# Computed Debye temperature, density and minimum optical phonon frequency for a set of crystals that contain bromine

In this example we consider 7 crystals that contain bromine. For each of them the Debye temperature, density and minimum optical phonon frequency were calculated at the PBEsol level using VASP, and the results are collected in the following table.

| crystal | structure | elastic Debye temperature (K) | density (g/cm³) | min. optical phonon at Γ (cm⁻¹) |
|---|---|---|---|---|
| Au4BrN | P-43m | 62 | 11.07 | 21 |
| CsAuBr3 | I4/mmm | 114 | 5.75 | 33 |
| K2PdBr4 | P4/mmm | 144 | 3.61 | 48 |
| Ca2AuBrO2 | R-3m | 252 | 5.54 | 70 |
| CsBrO3 | R3m | 190 | 4.42 | 72 |
| SrBrF | P4/nmm | 264 | 4.85 | 91 |
| SrBr2 | fluorite | 172 | 4.21 | 107 |

The Debye temperature ranges from 62 K for Au4BrN to 264 K for SrBrF. There is a general tendency for the Debye temperature to be higher where the minimum optical phonon frequency is higher. Not every crystal fits this picture. For SrBr2 the minimum optical phonon frequency is 107 cm⁻¹, which is higher than the 70 cm⁻¹ of Ca2AuBrO2, but for Ca2AuBrO2 the Debye temperature is 252 K, and that of SrBr2, 172 K, is lower.